# Volume per atom, Poisson's ratio and elastic constant C11 of crystals of space group P-3m1

Using MACE 0.3.16 with MACE-MPA-0, we computed the volume per atom, Poisson's ratio and elastic constant C11 of 11 crystals of space group P-3m1. The table summarizes the results.

<table>
<tr><th>crystal</th><th>volume per atom (Å³)</th><th>Poisson's ratio</th><th>C11 (GPa)</th></tr>
<tr><td>CsAu3Se2</td><td>34.0</td><td>0.3138</td><td>15.44</td></tr>
<tr><td>NiRuBi2</td><td>20.2</td><td>0.3339</td><td>133.49</td></tr>
<tr><td>ZnCu2SnO4</td><td>13.7</td><td>0.3769</td><td>141.72</td></tr>
<tr><td>ScNiAu2O4</td><td>13.2</td><td>0.3283</td><td>154.01</td></tr>
<tr><td>TiAl3Co2</td><td>13.7</td><td>0.3133</td><td>187.44</td></tr>
<tr><td>ScIn3O6</td><td>13.7</td><td>0.3475</td><td>229.93</td></tr>
<tr><td>HfTi2Pb3O9</td><td>13.3</td><td>0.2508</td><td>246.01</td></tr>
<tr><td>ScGa3O6</td><td>11.0</td><td>0.3100</td><td>275.22</td></tr>
<tr><td>Sc2GaN3</td><td>10.9</td><td>0.2625</td><td>393.97</td></tr>
<tr><td>TiNbC2</td><td>11.3</td><td>0.3052</td><td>401.61</td></tr>
<tr><td>CrMo2N3</td><td>9.5</td><td>0.2987</td><td>635.59</td></tr>
</table>

Across the table, elastic constant C11 and Poisson's ratio mostly move in opposite directions, a higher elastic constant C11 usually meaning a lower Poisson's ratio. Compare ScIn3O6 and CsAu3Se2: ScIn3O6 has the higher elastic constant C11, 229.93 GPa against 15.44 GPa, yet its Poisson's ratio of 0.3475 is higher than the 0.3138 found for CsAu3Se2. The highest Poisson's ratio in the table belongs to ZnCu2SnO4 (0.3769), the lowest to HfTi2Pb3O9 (0.2508).